For 9 point defects in crystals that contain sulfur, the change in volume per atom and distance to the site's neighbours were calculated with MACE at the MACE-MPA-0 level. The results are given in the table.

| crystal | crystal structure | defect | change in volume (%) | mean distance to neighbours (Å) |
|---|---|---|---|---|
| ZnIn2S4 | I4_1/amd | Ga-doped, cell of 28 atoms | 0.292 | 2.3692 |
| Cr2HgS4 | spinel | Sb-doped, cell of 28 atoms | 2.326 | 2.6022 |
| NbS | WC type | 3.7% Se | 0.445 | 2.5813 |
| Ta3S5 | P1 | 5% Cl | -0.167 | 2.5479 |
| SnS | Pnma | Rh-doped, cell of 32 atoms | -4.357 | 2.4092 |
| Ti2CS | P6_3/mmc | Co-doped, cell of 32 atoms | -0.742 | 1.9854 |
| MgS | P6_3mc | 3.12% Sb | 1.565 | 2.6852 |
| Bi2SO2 | I4/mmm | F-doped, cell of 25 atoms | -0.312 | 2.4717 |
| ZnS | wurtzite | 5.56% P | 0.418 | 2.2900 |

Where the distance to the site's neighbours is larger, the change in volume per atom is mostly larger too. Not every pair fits. For F-doped Bi2SO2 the distance to the site's neighbours is 2.4717 Å and the change in volume per atom is -0.312 %. For ZnS with 5.56% P they are 2.2900 Å and 0.418 %. The change in volume per atom of F-doped Bi2SO2 is smaller, although its distance to the site's neighbours is larger. The largest change in volume per atom in the table is found for Sb-doped Cr2HgS4 (2.326 %), and the smallest for Rh-doped SnS (-4.357 %).